## Calculated mean nearest-neighbour distance, surface energy, maximum atomic spin moment and work function for films that contain chromium

Calculated mean nearest-neighbour distance, surface energy, maximum atomic spin moment and work function for 12 films that contain chromium (PBE, the unnamed code).

| crystal | crystal structure | film | mean nearest-neighbour distance (Å) | surface energy (J/m²) | max. spin moment of an atom (μB) | work function (eV) |
|---|---|---|---|---|---|---|
| NbCrP(001) | Pnma | 3.7 Å | 2.4031 | 2.4 | 0.4 | 4.1 |
| CrCo2Si(110) | Heusler | 8.0 Å | 2.3571 | 2.2 | 2.5 | 4.7 |
| VCrPt4(100) | C2/m | 8.4 Å | 2.6448 | 2.0 | 3.1 | 5.0 |
| CrAs(010) | Pnma | 7.2 Å | 2.4611 | 1.2 | 2.7 | 4.7 |
| ZrHfCrN3(110) | I4mm | 9.0 Å | 2.1192 | 1.2 | 2.8 | 2.6 |
| CrSb(10-10) | NiAs type | 13.9 Å | 2.7241 | 0.9 | 3.0 | 4.8 |
| Cr3Te4(001) | C2/m | 12.3 Å | 2.6734 | 0.8 | 3.4 | 4.8 |
| Li2CrO3(010) | Cc | 12.7 Å | 1.8577 | 0.7 | 2.0 | 4.9 |
| CrSb2(101) | I4/mcm | 6.5 Å | 2.7499 | 0.6 | 3.1 | 4.5 |
| CrNiTe2(11-20) | P-3m1 | 8.0 Å | 2.5881 | 0.4 | 3.0 | 4.6 |
| NaCr2S4(110) | P2/m | 9.0 Å | 2.3775 | 0.4 | 2.6 | 5.0 |
| CrAgTe2(11-20) | R3m | 8.2 Å | 2.6821 | 0.3 | 3.1 | 4.8 |

On the whole, crystals with a larger maximum atomic spin moment also have a larger mean nearest-neighbour distance, though not without exception. Against the trend, ZrHfCrN3(110) has a mean nearest-neighbour distance of 2.1192 Å, smaller than the 2.4031 Å of NbCrP(001), even though its maximum atomic spin moment of 2.8 μB is larger than the 0.4 μB of NbCrP(001).

A further case: maximum atomic spin moment is 3.1 μB for VCrPt4(100) and 3.0 μB for CrSb(10-10), so VCrPt4(100) has the larger maximum atomic spin moment. Even so, the mean nearest-neighbour distance of VCrPt4(100) (2.6448 Å) is smaller than that of CrSb(10-10) (2.7241 Å). For the 3 entries that contain tellurium, the mean maximum atomic spin moment comes to 3.2 μB, against 2.5 μB for the others.